Minimum optical phonon frequency and volume per atom of crystals of space group P4/nmm that contain sulfur

Using VASP 6.6.1 with r2SCAN, we computed the minimum optical phonon frequency and volume per atom of 6 crystals of space group P4/nmm that contain sulfur, and the table reports the results.

```
crystal  min. optical phonon at Γ (cm⁻¹)  volume per atom (Å³)
LaCuSO                              75.5                16.863
LaSCl                              −49.0                27.524
RbKS                                46.0                33.611
WS3                               −114.9                30.154
ThSbS                               60.2                25.240
ZrSiS                              130.9                17.097
```

As a rule, though not without exceptions, the crystals with the higher minimum optical phonon frequencies show the smaller volumes per atom. RbKS runs against this trend. Its minimum optical phonon frequency is higher than that of LaSCl (46.0 cm⁻¹ against −49.0 cm⁻¹), yet its volume per atom is larger (33.611 Å³ against 27.524 Å³). The values of the volume per atom span a range between LaCuSO, at 16.863 Å³, and RbKS, at 33.611 Å³. The phonon frequencies listed here follow the usual convention, in which imaginary values are reported as negative numbers. A structure with such a frequency is not stable in this form.